Table of static permittivity and longitudinal speed of sound for crystals of three elements

This table covers 18 crystals of three elements. The static permittivity and longitudinal speed of sound shown for each were calculated with PBEsol, with VASP 6.6.1 as the code.

```
crystal,structure,static relative permittivity,longitudinal speed of sound (km/s)
NbFeBi,half-Heusler,46.2,4.74
Ta2PbO6,P-31m,33.4,4.39
HfZnO3,R3c,27.6,5.89
LaTlSe2,R-3m,21.2,3.18
BaSrO2,P-6m2,18.6,4.78
CaPbCl4,R-3m,16.7,3.83
ZrSiO4,I4_1/a,15.7,8.68
ScIn3O6,R3,14.4,6.35
Li4BrCl3,Pm-3m,14.3,4.94
NaNbS2,P6_3/mmc,13.2,5.99
Si2SnC3,P6_3mc,11.6,8.67
GaAlN2,R3m,9.3,8.53
Be5CdSe6,P3m1,8.5,5.16
Mg4Te3Se,P-4m2,7.9,3.87
LiInO2,P4_12_12,7.8,4.51
Mg3CdO4,Amm2,6.7,6.20
Cs2PtCl6,Fm-3m,5.6,2.21
LiSbF6,Fm-3m,5.0,4.03
```

Looking at the longitudinal speed of sound, ZrSiO4 comes out on top with 8.68 km/s, and Cs2PtCl6 comes last with 2.21 km/s. The static permittivity does not follow the longitudinal speed of sound in any obvious way here. The 3 crystals that contain chlorine have a mean longitudinal speed of sound of 3.66 km/s, compared with 5.66 km/s for the others.